The table lists the electron affinity, surface energy, band gap and ionisation energy of 8 films with (111) faces, calculated with PBEsol in VASP 6.6.1.

<table>
<tr><th>crystal</th><th>crystal structure</th><th>film</th><th>electron affinity (eV)</th><th>surface energy (J/m²)</th><th>band gap (eV)</th><th>ionisation energy (eV)</th></tr>
<tr><td>Rb2PdCl6(111)</td><td>Fm-3m</td><td>22.7 Å</td><td>5.41</td><td>0.083</td><td>1.2</td><td>6.7</td></tr>
<tr><td>Cs2SeBr6(111)</td><td>Fm-3m</td><td>6.2 Å</td><td>4.07</td><td>0.073</td><td>2.2</td><td>6.2</td></tr>
<tr><td>Mg2Sn(111)</td><td>antifluorite</td><td>7.8 Å</td><td>3.11</td><td>0.518</td><td>0.4</td><td>3.6</td></tr>
<tr><td>Mg2Si(111)</td><td>antifluorite</td><td>14.6 Å</td><td>2.95</td><td>0.670</td><td>0.4</td><td>3.3</td></tr>
<tr><td>Cs2HfCl6(111)</td><td>Fm-3m</td><td>11.9 Å</td><td>2.61</td><td>0.062</td><td>4.2</td><td>6.8</td></tr>
<tr><td>Li2Te(111)</td><td>antifluorite</td><td>11.3 Å</td><td>1.82</td><td>0.270</td><td>2.7</td><td>4.5</td></tr>
<tr><td>Na2O(111)</td><td>antifluorite</td><td>12.8 Å</td><td>1.45</td><td>0.373</td><td>1.6</td><td>3.1</td></tr>
<tr><td>CaF2(111)</td><td>fluorite</td><td>6.3 Å</td><td>1.36</td><td>0.416</td><td>6.7</td><td>8.1</td></tr>
</table>

Crystals with a larger band gap mostly have a higher ionisation energy as well, though not without exception. Compare Li2Te(111) and Rb2PdCl6(111): the band gap is 2.7 eV for Li2Te(111) and 1.2 eV for Rb2PdCl6(111), yet the ionisation energy of Li2Te(111), 4.5 eV, is lower than that of Rb2PdCl6(111), 6.7 eV.